### Poisson's ratio, elastic constant C44, density of states near the Fermi level and Young's modulus across a set of crystals of space group P3m1

CP2K 2026.2 was used with optB88-vdW to calculate Poisson's ratio, elastic constant C44, density of states near the Fermi level and Young's modulus. The calculations cover 7 crystals of space group P3m1. The table below gives the results.

```
crystal   Poisson's ratio  C44 (GPa)  DOS within 0.2 eV of the Fermi level (states/eV per atom)  Young's modulus (GPa)
ZrHfCN             0.2451        114                                                       0.31                    371
TaVMo              0.3616         79                                                       1.06                    173
TiSeS              0.2350         12                                                       0.20                     62
Ti3Se5S            0.2384         12                                                       0.26                     58
WSnSe2S2           0.2541         11                                                       0.27                     59
NbWSe2S2           0.2640         10                                                       0.50                     75
HgSiBiN            0.4146          1                                                       0.16                     26
```

In this table, a higher density of states near the Fermi level tends to go with a higher Young's modulus. The tendency has exceptions. The tendency does not hold for every pair. For TaVMo, the density of states near the Fermi level is higher than for ZrHfCN (1.06 states/eV per atom and 0.31 states/eV per atom), but the Young's modulus is lower (173 GPa and 371 GPa). For TaVMo, the density of states near the Fermi level is 1.06 states/eV per atom. No other crystal in the table reaches this value. At the other end, HgSiBiN has the lowest density of states near the Fermi level, 0.16 states/eV per atom.